### Volume per atom, minimum optical phonon frequency and maximum zone-centre phonon frequency without LO shift across crystals that contain niobium, as calculated

The table below lists the volume per atom, minimum optical phonon frequency and maximum zone-centre phonon frequency without LO shift of 6 crystals that contain niobium, all calculated with PBE in GPAW.

\begin{tabular}{lrrr}
\hline
crystal & volume per atom (Å³) & min. optical phonon at Γ (cm⁻¹) & max. phonon at Γ, no LO shift (cm⁻¹) \\
\hline
TiNbC2 (P4/mmm) & 10.742 & 257 & 595.25 \\
NbAlB4 (Pmmm) & 8.857 & 177 & 947.70 \\
NbVAs4 (Cm) & 17.364 & 124 & 315.68 \\
YNbO4 (P2\_1) & 12.184 & 98 & 734.39 \\
NbTe4 (P4/mcc) & 30.164 & 65 & 218.95 \\
KNbSe2 (P6\_3/mmc) & 23.151 & 38 & 297.62 \\
\hline
\end{tabular}

In most rows, maximum zone-centre phonon frequency without LO shift and volume per atom pull in opposite directions: a higher maximum zone-centre phonon frequency without LO shift usually comes with a smaller volume per atom. One pair that goes against it is YNbO4 and TiNbC2. Although YNbO4 has the higher maximum zone-centre phonon frequency without LO shift, 734.39 cm⁻¹ compared with 595.25 cm⁻¹, its volume per atom of 12.184 Å³ is larger than the 10.742 Å³ of TiNbC2. The largest volume per atom in the table belongs to NbTe4, at 30.164 Å³, and the smallest volume per atom to NbAlB4, at 8.857 Å³.